For 6 crystals of space group P3m1, the band gaps were computed with Quantum ESPRESSO using optB88-vdW. The values are collected in the table below. Before these calculations, all structures were relaxed with PBEsol. The mean atomic mass is not a calculated result. It follows directly from the chemical formula.

| crystal | band gap (eV) | mean atomic mass (u) |
|---|---|---|
| TiGe3O8 | 3.16 | 32.81 |
| Ti3GeO8 | 3.60 | 28.69 |
| Sn2PbC3 | 0.00 | 80.11 |
| CdPbTeSe | 0.63 | 131.55 |
| AlGa2AsP2 | 1.40 | 50.55 |
| ScInN2 | 1.50 | 46.95 |

At the upper end of the band gap values stands Ti3GeO8 with 3.60 eV. The lower end is held by Sn2PbC3, with 0.00 eV. Where the mean atomic mass is higher, the band gap is usually smaller. A comparison of CdPbTeSe with Sn2PbC3 runs the other way. With 131.55 u against 80.11 u, the mean atomic mass of CdPbTeSe is higher, while its band gap, 0.63 eV against 0.00 eV, is larger.